The table contains 10 crystals with the rock-salt structure that contain sulfur. For each crystal it shows the lattice parameter a, density of states near the Fermi level and density, calculated with r2SCAN+rVV10 in VASP.

| crystal | a (Å) | DOS within 0.2 eV of the Fermi level (states/eV per atom) | density (g/cm³) |
|---|---|---|---|
| FeS | 4.979 | 1.1 | 4.73 |
| ZrS | 5.213 | 0.6 | 5.78 |
| ThS | 5.710 | 0.6 | 9.42 |
| LaS | 5.865 | 0.5 | 5.63 |
| ScS | 5.202 | 0.5 | 3.63 |
| HS | 4.249 | 0.4 | 2.86 |
| YS | 5.509 | 0.4 | 4.80 |
| HgS | 5.502 | 0.4 | 9.27 |
| LuS | 5.354 | 0.4 | 8.96 |
| GaS | 5.197 | 0.4 | 4.82 |

The lattice parameter a and the density tend to rise together: a larger lattice parameter a usually goes with a higher density. LaS and HgS do not follow this tendency. LaS has the larger lattice parameter a (5.865 Å against 5.502 Å), but its density is lower (5.63 g/cm³ against 9.27 g/cm³). A further exception is YS compared with ZrS. The lattice parameter a of YS is larger (5.509 Å versus 5.213 Å), while its density is lower (4.80 g/cm³ versus 5.78 g/cm³). The lattice parameter a of YS is 5.509 Å and that of HgS is 5.502 Å, almost the same. Their densities, 4.80 g/cm³ and 9.27 g/cm³, differ clearly.